# Minimum direct gap, electron affinity and surface energy for a set of films with (100) faces that contain antimony

Calculations with PBEsol in GPAW gave the minimum direct gap, electron affinity and surface energy of 21 films with (100) faces that contain antimony, which are collected in this table.

```json
[
  {"crystal": "Sr4BiSb(100)", "crystal structure": "I4mm", "film": "5.0 Å", "minimum direct gap (eV)": 0.360, "electron affinity (eV)": 2.20, "surface energy (J/m²)": 0.421},
  {"crystal": "Ca4SbPO(100)", "crystal structure": "I4mm", "film": "9.1 Å", "minimum direct gap (eV)": 0.305, "electron affinity (eV)": 2.33, "surface energy (J/m²)": 0.822},
  {"crystal": "Ca4SbAsO(100)", "crystal structure": "I4mm", "film": "9.1 Å", "minimum direct gap (eV)": 0.348, "electron affinity (eV)": 2.43, "surface energy (J/m²)": 0.846},
  {"crystal": "SrCdSbF(100)", "crystal structure": "P4/nmm", "film": "8.9 Å", "minimum direct gap (eV)": 0.580, "electron affinity (eV)": 2.55, "surface energy (J/m²)": 0.573},
  {"crystal": "NaZnSb(100)", "crystal structure": "P4/nmm", "film": "4.4 Å", "minimum direct gap (eV)": 0.518, "electron affinity (eV)": 2.96, "surface energy (J/m²)": 0.410},
  {"crystal": "GaIn2SbAs2(100)", "crystal structure": "Imm2", "film": "4.3 Å", "minimum direct gap (eV)": 1.499, "electron affinity (eV)": 3.68, "surface energy (J/m²)": 0.456},
  {"crystal": "GaIn4Sb5(100)", "crystal structure": "Imm2", "film": "4.6 Å", "minimum direct gap (eV)": 1.184, "electron affinity (eV)": 3.79, "surface energy (J/m²)": 0.397},
  {"crystal": "AlIn2Sb3(100)", "crystal structure": "I-4m2", "film": "4.5 Å", "minimum direct gap (eV)": 1.054, "electron affinity (eV)": 3.83, "surface energy (J/m²)": 0.436},
  {"crystal": "AlGa2Sb3(100)", "crystal structure": "Imm2", "film": "4.3 Å", "minimum direct gap (eV)": 1.310, "electron affinity (eV)": 3.85, "surface energy (J/m²)": 0.498},
  {"crystal": "In5BiSb4(100)", "crystal structure": "Imm2", "film": "9.3 Å", "minimum direct gap (eV)": 0.656, "electron affinity (eV)": 3.87, "surface energy (J/m²)": 0.419},
  {"crystal": "Al4BSb5(100)", "crystal structure": "Imm2", "film": "4.2 Å", "minimum direct gap (eV)": 1.263, "electron affinity (eV)": 3.92, "surface energy (J/m²)": 0.543},
  {"crystal": "AlGaInSb3(100)", "crystal structure": "Imm2", "film": "4.4 Å", "minimum direct gap (eV)": 0.924, "electron affinity (eV)": 3.94, "surface energy (J/m²)": 0.464},
  {"crystal": "Ga2BSb2As(100)", "crystal structure": "Imm2", "film": "4.0 Å", "minimum direct gap (eV)": 0.964, "electron affinity (eV)": 3.95, "surface energy (J/m²)": 0.451},
  {"crystal": "In3SbAs2(100)", "crystal structure": "I-4m2", "film": "8.9 Å", "minimum direct gap (eV)": 0.667, "electron affinity (eV)": 4.04, "surface energy (J/m²)": 0.484},
  {"crystal": "Ga5Sb4As(100)", "crystal structure": "I-4", "film": "19.0 Å", "minimum direct gap (eV)": 0.792, "electron affinity (eV)": 4.12, "surface energy (J/m²)": 0.732},
  {"crystal": "AlGaInBiSb4(100)", "crystal structure": "I-4", "film": "12.8 Å", "minimum direct gap (eV)": 0.587, "electron affinity (eV)": 4.31, "surface energy (J/m²)": 0.274},
  {"crystal": "In2BSb3(100)", "crystal structure": "Imm2", "film": "8.4 Å", "minimum direct gap (eV)": 0.189, "electron affinity (eV)": 4.33, "surface energy (J/m²)": 0.412},
  {"crystal": "LiSbTe2(100)", "crystal structure": "P-42_1m", "film": "14.6 Å", "minimum direct gap (eV)": 0.751, "electron affinity (eV)": 4.43, "surface energy (J/m²)": 0.208},
  {"crystal": "NbCo2SbS2(100)", "crystal structure": "Pmn2_1", "film": "3.6 Å", "minimum direct gap (eV)": 0.319, "electron affinity (eV)": 4.61, "surface energy (J/m²)": 0.916},
  {"crystal": "IrSbTe(100)", "crystal structure": "Pca2_1", "film": "12.8 Å", "minimum direct gap (eV)": 0.387, "electron affinity (eV)": 4.68, "surface energy (J/m²)": 1.183},
  {"crystal": "ZnSb2O6(100)", "crystal structure": "P4_2/mnm", "film": "7.0 Å", "minimum direct gap (eV)": 1.622, "electron affinity (eV)": 6.50, "surface energy (J/m²)": 1.186}
]
```

Within this table, no clear connection was found between the electron affinity of a crystal and its surface energy. The electron affinity ranged from 2.20 eV for Sr4BiSb(100) to 6.50 eV for ZnSb2O6(100).